Computed maximum atomic spin moment and volume per atom of crystals that contain boron

The following table collects the calculated maximum atomic spin moment and volume per atom of 17 crystals that contain boron. The calculations were carried out in VASP at the PBE level.

```json
[
  {"crystal": "La3Ni8B4C2 (Fmmm)", "max. spin moment of an atom (μB)": 0.00, "volume per atom (Å³)": 12.1},
  {"crystal": "CoSi12B2 (Imma)", "max. spin moment of an atom (μB)": 0.00, "volume per atom (Å³)": 15.1},
  {"crystal": "NbV6Ru6B8 (P6/m)", "max. spin moment of an atom (μB)": 0.00, "volume per atom (Å³)": 10.6},
  {"crystal": "Mn3Cr2B2 (C2/c)", "max. spin moment of an atom (μB)": 0.00, "volume per atom (Å³)": 9.5},
  {"crystal": "YNi2B (P6_222)", "max. spin moment of an atom (μB)": 0.00, "volume per atom (Å³)": 13.5},
  {"crystal": "Zr2Ni21B6 (Fm-3m)", "max. spin moment of an atom (μB)": 0.00, "volume per atom (Å³)": 10.2},
  {"crystal": "Lu2Ni3B6 (Cmmm)", "max. spin moment of an atom (μB)": 0.00, "volume per atom (Å³)": 10.2},
  {"crystal": "Ti3NbFe2B (Fd-3m)", "max. spin moment of an atom (μB)": 0.01, "volume per atom (Å³)": 13.9},
  {"crystal": "Cr3Al2B (P4_132)", "max. spin moment of an atom (μB)": 0.12, "volume per atom (Å³)": 11.7},
  {"crystal": "Mn4AlGaB4 (C2/m)", "max. spin moment of an atom (μB)": 0.46, "volume per atom (Å³)": 9.2},
  {"crystal": "HfCrNi2B2 (P-62m)", "max. spin moment of an atom (μB)": 1.19, "volume per atom (Å³)": 10.7},
  {"crystal": "TmAg2B2C (I4/mmm)", "max. spin moment of an atom (μB)": 1.34, "volume per atom (Å³)": 14.0},
  {"crystal": "NbFeB (Fmmm)", "max. spin moment of an atom (μB)": 1.78, "volume per atom (Å³)": 11.5},
  {"crystal": "Fe2SiB2 (Cmcm)", "max. spin moment of an atom (μB)": 1.81, "volume per atom (Å³)": 9.2},
  {"crystal": "VInB2O6 (R-3)", "max. spin moment of an atom (μB)": 1.84, "volume per atom (Å³)": 10.0},
  {"crystal": "MgFeB4 (P6/mmm)", "max. spin moment of an atom (μB)": 2.08, "volume per atom (Å³)": 8.6},
  {"crystal": "Mn4BAs2 (P-62m)", "max. spin moment of an atom (μB)": 2.75, "volume per atom (Å³)": 12.5}
]
```

The volume per atom ranges from 8.6 Å³ for MgFeB4 to 15.1 Å³ for CoSi12B2. For the crystals in the table, the maximum atomic spin moment does not follow the volume per atom in any evident way. A similar volume per atom does not imply a similar maximum atomic spin moment. For NbV6Ru6B8 and HfCrNi2B2 the volume per atom is 10.6 Å³ and 10.7 Å³, while the maximum atomic spin moment is 0.00 μB and 1.19 μB. Measured volumes are usually a little smaller than those from PBE, and measured densities accordingly a little higher.